For 12 crystals with the fluorite structure that contain oxygen we ran PBEsol calculations in VASP. The table shows the resulting lattice parameters a. The mean atomic mass does not come out of the calculations but follows from the chemical formula.

```
crystal   a (Å)  mean atomic mass (u)
SiO2     4.5472                  20.0
GeO2     4.7757                  34.9
SbO2     5.2377                  51.3
SnO2     5.0897                  50.2
PrO2     5.3566                  57.6
CO2      4.4254                  14.7
BiO2     5.4477                  80.3
NbO2     4.9854                  41.6
MoO2     4.9001                  42.6
CrO2     4.6541                  28.0
RuO2     4.7732                  44.4
RhO2     4.8464                  45.0
```

The largest lattice parameter a in the table belongs to BiO2 (5.4477 Å). The smallest lattice parameter a belongs to CO2 (4.4254 Å). If you compare pairs of crystals, the one with the larger lattice parameter a mostly also has the higher mean atomic mass. Not every pair follows this. For NbO2 the lattice parameter a is 4.9854 Å and the mean atomic mass is 41.6 u. For RuO2 they are 4.7732 Å and 44.4 u. So the larger lattice parameter a here comes with the lower mean atomic mass. Here is a clean group trend in lattice parameter a, increasing at every step: CO2 4.4254 Å, SiO2 4.5472 Å, GeO2 4.7757 Å, SnO2 5.0897 Å.